### Crystals of space group P6_3mc that contain oxygen: band gap and elastic constant C12

For 10 crystals of space group P6_3mc that contain oxygen I ran PBEsol calculations in the unnamed code. The table shows the resulting band gap and elastic constant C12.

| crystal | band gap (eV) | C12 (GPa) |
|---|---|---|
| CaHgSO | 0.75 | 56 |
| YInCO | 1.14 | 75 |
| CaInAsO | 0.76 | 46 |
| MgZn2O3 | 1.31 | 116 |
| CaAlAsO | 2.03 | 49 |
| Mg2Pt3O8 | 1.11 | 140 |
| CaGaAsO | 1.62 | 52 |
| Mg2Pd3O8 | 0.81 | 134 |
| YGaCO | 1.64 | 82 |
| YAlCO | 1.35 | 81 |

The band gap tells you little about the elastic constant C12 in this table. I don't see a consistent pattern.

I would expect the measured band gaps to be larger, since PBEsol usually underestimates them.